## A table of crystals that contain aluminium and their effective electron mass, formation energy and effective hole mass

The table lists 9 crystals that contain aluminium. For each one it gives the effective electron mass, formation energy and effective hole mass. All values were calculated with HSE06 in the unnamed plane-wave code.

| crystal | structure | electron mass (mₑ) | formation energy (eV/atom) | hole mass (mₑ) |
|---|---|---|---|---|
| Li3AlGa2O6 | P-31m | 0.46 | -2.23 | 1.16 |
| La3LuAl4O12 | Im-3m | 0.45 | -3.38 | 0.81 |
| Al6Ag2AsP3Te4 | Fmm2 | 0.39 | -0.55 | 0.62 |
| Al3AgAsPTe2 | I2_12_12_1 | 0.38 | -0.54 | 0.63 |
| Al5Ga3As4P4 | Cm | 0.25 | -0.36 | 0.24 |
| Al5Ga3Sb4As4 | Cm | 0.20 | -0.21 | 0.23 |
| AlGaIn2S4 | I-42m | 0.19 | -0.74 | 0.46 |
| AlGa3Sb3P | Pmm2 | 0.15 | -0.30 | 0.13 |
| Al2CuAgTe4 | I-42m | 0.15 | -0.48 | 0.30 |

The effective hole mass and the effective electron mass tend to rise together. Where the effective hole mass is larger, the effective electron mass is usually larger too. The tendency does not hold for AlGaIn2S4 and Al5Ga3As4P4. With 0.46 mₑ against 0.24 mₑ, AlGaIn2S4 has the larger effective hole mass, but with 0.19 mₑ against 0.25 mₑ, its effective electron mass is smaller.